Calculations with PBE+D3(BJ) in GPAW supplied the maximum atomic spin moment and gap between filled and empty levels for the 10 sulfur-doped crystals listed here.

\begin{tabular}{lrrrr}
\hline
crystal & crystal structure & defect & max. spin moment of an atom (μB) & gap between filled and empty levels (eV) \\
\hline
HfCl4 & P2/c & S-doped, cell of 30 atoms & 0.42 & 0.8 \\
TiPI & P3m1 & S-doped, cell of 27 atoms & 0.14 & 0.0 \\
SbOF & Pnma & S-doped, cell of 24 atoms & 0.30 & 0.2 \\
CdI2 & P6\_3mc & S-doped, cell of 24 atoms & 0.23 & 0.0 \\
MgBr2 & CdI2 type & S-doped, −0.5\% biaxial strain in the (0001) plane, cell of 27 atoms & 0.39 & 0.6 \\
NbCl4 & C2/m & S-doped, cell of 30 atoms & 0.41 & 0.3 \\
VBrCl & Cm & S-doped, cell of 36 atoms & 2.41 & 0.1 \\
ZrCl4 & P2/c & S-doped, cell of 30 atoms & 0.42 & 0.8 \\
ZrHfCl8 & P2 & S-doped, cell of 30 atoms & 0.42 & 0.8 \\
CdHgI2Br2 & P-4m2 & S-doped, cell of 24 atoms & 0.38 & 0.0 \\
\hline
\end{tabular}

The 3 crystals that contain iodine have a mean gap between filled and empty levels of 0.0 eV, the others one of 0.5 eV. A larger maximum atomic spin moment usually goes along with a larger gap between filled and empty levels, although the pattern is not strict. The trend fails for S-doped VBrCl against S-doped MgBr2: S-doped VBrCl leads in maximum atomic spin moment (2.41 μB against 0.39 μB), but its gap between filled and empty levels is smaller (0.1 eV against 0.6 eV).